# Calculated density of states near the Fermi level and formation energy, crystals of space group Pmmm that contain oxygen

The following table holds density of states near the Fermi level and formation energy of 6 crystals of space group Pmmm that contain oxygen, as computed with PBEsol in GPAW. The mean atomic mass follows from the formula of each crystal and is no output of the calculations.

| crystal | DOS within 0.2 eV of the Fermi level (states/eV per atom) | mean atomic mass (u) | formation energy (eV/atom) |
|---|---|---|---|
| CaCuTeO | 0.430 | 62 | -0.69 |
| SrZrRuPbO6 | 0.454 | 58 | -2.18 |
| BaSrMn2O5 | 0.139 | 46 | -2.20 |
| Fe3NiO4 | 0.714 | 36 | -0.76 |
| SrCaMn2O5 | 0.131 | 35 | -2.24 |
| SrMgMn2O5 | 0.150 | 34 | -1.95 |

For the density of states near the Fermi level, Fe3NiO4 leads the table with 0.714 states/eV per atom, and SrCaMn2O5 comes last with 0.131 states/eV per atom. The formation energy and the density of states near the Fermi level tend to rise together here: a higher formation energy usually comes with a higher density of states near the Fermi level. Compare CaCuTeO with SrZrRuPbO6: the formation energy of CaCuTeO is higher (-0.69 eV/atom against -2.18 eV/atom), and still its density of states near the Fermi level is lower, at 0.430 states/eV per atom against 0.454 states/eV per atom. SrZrRuPbO6 matches BaSrMn2O5 closely in formation energy (-2.18 eV/atom against -2.20 eV/atom) but not in density of states near the Fermi level, where it has 0.454 states/eV per atom against 0.139 states/eV per atom.